## Results for films with (11-20) faces: mean nearest-neighbour distance and work function

Calculated mean nearest-neighbour distance and work function are given for 10 films with (11-20) faces. The calculations used LDA and were run in SIESTA 5.4.2.

```
crystal,crystal structure,film,mean nearest-neighbour distance (Å),work function (eV)
AlP(11-20),NiAs type,5.4 Å,2.3971,5.41
AuPt(11-20),WC type,6.9 Å,2.6515,5.22
CoCu(11-20),WC type,4.9 Å,2.3230,4.55
Li2InPt3(11-20),–,"8 Å, In at the surface",2.6272,4.32
InAg(11-20),WC type,6.4 Å,2.7760,4.11
In2Bi3(11-20),–,"12 Å, In at the surface",3.0668,3.80
LiIr(11-20),WC type,7.9 Å,2.5319,3.51
Mg(11-20),R-3m,9.6 Å,3.0949,3.14
Ti2C(11-20),R-3m,4.6 Å,2.0324,2.90
Ti(11-20),hcp,5.8 Å,2.6811,2.69
```

No clear relation between the work function and the mean nearest-neighbour distance is apparent in this table. The largest mean nearest-neighbour distance in the table belongs to Mg(11-20) (3.0949 Å), the smallest to Ti2C(11-20) (2.0324 Å).